Comparing mean nearest-neighbour distance, formation energy and density across crystals that contain molybdenum

We used VASP 6.6.1 with PBE to calculate the mean nearest-neighbour distance, formation energy and density of 10 crystals that contain molybdenum. The table shows what came out. Only the mean atomic mass is not a calculated result here. It follows from the formula alone.

```
crystal             mean nearest-neighbour distance (Å)  formation energy (eV/atom)  density (g/cm³)  mean atomic mass (u)
Ti4MoCN4 (R3m)                                   2.1207                      -1.336            6.027                    36
Sr2TiMoO6 (P4/mmm)                               2.1322                      -2.797            5.509                    42
Al2Mo (Cmmm)                                     2.6268                      -0.173            5.428                    50
Nb3MoN4 (Pm-3m)                                  2.1993                      -0.775            8.403                    54
Mo2SiC (P-6m2)                                   2.2977                      -0.124            7.655                    58
Co3Ni3Mo2 (P4mm)                                 2.5245                       0.014            9.617                    68
VMoAs2 (P-6m2)                                   2.5375                      -0.111            7.732                    74
HfNb3Mo2C3 (P3m1)                                2.1743                      -0.453            9.107                    76
WMoPb4O10 (Cm)                                   1.9977                      -1.728            7.041                    79
OsMoTe2Se2 (P2/m)                                2.5691                      -0.073            8.710                   117
```

Crystals with a higher formation energy mostly also have a larger mean nearest-neighbour distance. This does not hold for Co3Ni3Mo2 and Al2Mo, though: the formation energy of Co3Ni3Mo2 is higher (0.014 eV/atom compared with -0.173 eV/atom), yet its mean nearest-neighbour distance is smaller than that of Al2Mo (2.5245 Å compared with 2.6268 Å). The mean nearest-neighbour distance ranges from 1.9977 Å for WMoPb4O10 up to 2.6268 Å for Al2Mo. PBE usually gives volumes slightly larger than measured, so the densities come out slightly too low.